The table lists surface energy and mean nearest-neighbour distance for 9 films with (010) faces. We compute every value with PET-OMAD-S, running UPET.

```
crystal	crystal structure	film	surface energy (J/m²)	mean nearest-neighbour distance (Å)
MgPbS2(010)	Pmmn	11.4 Å	0.170	2.6118
WMo(010)	Cmmm	9.0 Å	3.228	2.6485
ZrHfSi2(010)	P2_1/m	7.5 Å	1.997	2.5433
Ba2Si3Ge(010)	Imm2	7.1 Å	0.730	2.6617
Pb4Te2SeS(010)	C2/m	11.0 Å	0.467	2.9382
Cu2GeS3(010)	Cc	16.7 Å	0.433	2.2317
In4SbAsP2(010)	Cm	10.9 Å	0.533	2.5789
TaW(010)	Cmmm	11.5 Å	2.973	2.7263
Sc6As2S(010)	C2/m	3.7 Å	1.285	2.5736
```

Of all these crystals, Cu2GeS3(010) shows the smallest mean nearest-neighbour distance at 2.2317 Å, while Pb4Te2SeS(010) reaches 2.9382 Å, the largest mean nearest-neighbour distance here. Knowing the surface energy of a crystal here tells us little about its mean nearest-neighbour distance.